The table below lists the change in volume per atom, density of states near the Fermi level and substitution energy of 9 point defects in crystals that contain nickel, calculated with PBEsol in VASP 6.6.1.

| crystal | crystal structure | defect | change in volume (%) | DOS within 0.4 eV of the Fermi level (states/eV per atom) | substitution energy (eV) |
|---|---|---|---|---|---|
| Ni | fcc | Au-doped, cell of 27 atoms | 2.611 | 1.51 | 0.624 |
| CoNiO2 | R-3m | Fe-doped, cell of 28 atoms | 0.201 | 0.70 | -0.096 |
| NiS2 | Pa-3 | Sn-doped, cell of 24 atoms | 6.289 | 0.67 | 1.446 |
| TaAlNiAg | F-43m | Au-doped, cell of 32 atoms | 1.577 | 0.55 | 0.522 |
| CoNiSi2 | Pmmm | Pt-doped, −3.6% biaxial strain in the (100) plane, cell of 32 atoms | 2.943 | 0.51 | 1.035 |
| Li4NiHg2Sn | R3m | Co-doped, cell of 32 atoms | -0.119 | 0.39 | 0.767 |
| NiRuSi2 | P4/mmm | Ir-doped, cell of 32 atoms | 0.386 | 0.37 | 0.417 |
| Al2Ni | I4/mmm | Zn-doped, cell of 27 atoms | -0.654 | 0.26 | -0.124 |
| CoNiSi4 | R-3m | Au-doped, cell of 24 atoms | 4.097 | 0.19 | 2.291 |

Among these crystals, Sn-doped NiS2 has the largest change in volume per atom, at 6.289 %, and Zn-doped Al2Ni the smallest, at -0.654 %. For most pairs of crystals, the one with the higher substitution energy also has the larger change in volume per atom. The trend does not hold for Co-doped Li4NiHg2Sn and Au-doped TaAlNiAg. Although the substitution energy of Co-doped Li4NiHg2Sn is higher, at 0.767 eV compared with 0.522 eV, its change in volume per atom is smaller: -0.119 % against 1.577 %.

All defects are treated as neutral, with energies given for atoms exchanged with the pure elements.